# A look at the effective electron mass and band gap of crystals that contain lithium

For this comparison I took 13 crystals that contain lithium and calculated their effective electron mass and band gap with PBE+D3(BJ), using VASP. I used crystal structures that had already been relaxed with PBE. Unlike the other values, the mean atomic mass comes straight from the chemical formula.

```
crystal               electron mass (mₑ)  mean atomic mass (u)  band gap (eV)
SrLi8MgB4O12 (P2/m)                0.581                 15.49          4.564
SrCaLi8B4O12 (P2/m)                0.604                 16.09          4.585
SrLi8CdB4O12 (P2/m)                0.723                 18.88          3.563
BaSrLi8B4O12 (Cmmm)                0.617                 19.83          4.071
Li2GeO3 (Cmc2_1)                   0.529                 22.42          3.596
NaLiS2 (P3m1)                      0.494                 23.51          1.163
Na2Li2SeS3 (P3m1)                  0.430                 29.38          0.890
NaLi5CdCl8 (Immm)                  0.498                 30.25          4.180
Na2Li4CdCl8 (I4/mmm)               0.507                 31.32          4.188
Na4Li2CdCl8 (I4/mmm)               0.508                 33.46          4.161
NaLiSeS (P3m1)                     0.352                 35.24          0.649
Na2Li2Se3S (P3m1)                  0.278                 41.10          0.480
NaLiSe2 (P3m1)                     0.214                 46.97          0.328
```

- I see a general tendency for the band gap to be larger when the effective electron mass is larger. It is a tendency, not a law.
- The rule does not hold for SrLi8CdB4O12 compared with Na2Li4CdCl8. Its effective electron mass is larger (0.723 mₑ versus 0.507 mₑ), but its band gap is smaller (3.563 eV versus 4.188 eV).
- A further case is Li2GeO3 compared with NaLi5CdCl8. Here Li2GeO3 has the larger effective electron mass (0.529 mₑ, against 0.498 mₑ for NaLi5CdCl8), and still its band gap of 3.596 eV is smaller than the 4.180 eV I obtained for NaLi5CdCl8.